**Density, mean nearest-neighbour distance, density of states near the Fermi level and Fermi velocity in crystals of space group R-3m from calculations**

This table lists the density, mean nearest-neighbour distance, density of states near the Fermi level and Fermi velocity of 6 crystals of space group R-3m. The values were calculated with OFR2 in VASP.

```
crystal	density (g/cm³)	mean nearest-neighbour distance (Å)	DOS within 0.2 eV of the Fermi level (states/eV per atom)	mean Fermi velocity (×10⁵ m/s)
Ti2AlC	4.05	2.30	0.4	4.17
InCd2N	7.93	2.53	0.4	5.06
ThBi	12.12	3.36	1.1	5.23
Mg2InN	4.44	2.39	0.3	5.45
Hf2AlC	10.08	2.44	0.3	5.59
AuSn	11.71	2.83	0.4	13.48
```

The table spans values of the mean nearest-neighbour distance from 2.30 Å to 3.36 Å. The top value is found for ThBi. The bottom value is found for Ti2AlC. Most crystals with a larger mean nearest-neighbour distance also show a higher density. This does not have to hold for every pair. One exception can be seen when InCd2N is compared with Hf2AlC. InCd2N has the larger mean nearest-neighbour distance, 2.53 Å against 2.44 Å. But its density is lower, 7.93 g/cm³ against 10.08 g/cm³.